### Films that contain titanium: ionisation energy, electron affinity and minimum direct gap

We calculate the ionisation energy, electron affinity and minimum direct gap of 8 films that contain titanium with LAK, running VASP, and collect the results in this table. We take the crystal structures from relaxations carried out with PBEsol.

```
crystal           crystal structure                     film  ionisation energy (eV)  electron affinity (eV)  minimum direct gap (eV)
TiSiO4(100)                    Cmmm                   12.5 Å                     8.0                   6.240                     1.80
TiGe2O6(001)                     C2                    5.8 Å                     7.5                   4.317                     3.19
Ti2SeO3(101)                      –  10 Å, Se at the surface                     6.7                   5.473                     1.32
TiO2(10-11)                  P6_222                    3.9 Å                     7.8                   4.713                     3.11
Ti5Se2O8(001)                     –  12 Å, Se at the surface                     6.4                   5.636                     0.77
TiC(110)                zinc blende                   14.9 Å                     3.8                   3.290                     0.61
MgTiBi2O6(11-20)                R-3                   11.3 Å                     5.9                   3.503                     2.67
ZrTiO4(010)                    P2/c                   10.2 Å                     8.4                   4.664                     3.87
```

Crystals with a higher ionisation energy mostly have a larger minimum direct gap as well. TiSiO4(100) breaks the pattern relative to TiGe2O6(001). Its ionisation energy is higher (8.0 eV against 7.5 eV), while its minimum direct gap is smaller (1.80 eV against 3.19 eV). TiC(110) shows the lowest ionisation energy (3.8 eV), while ZrTiO4(010) shows the highest (8.4 eV).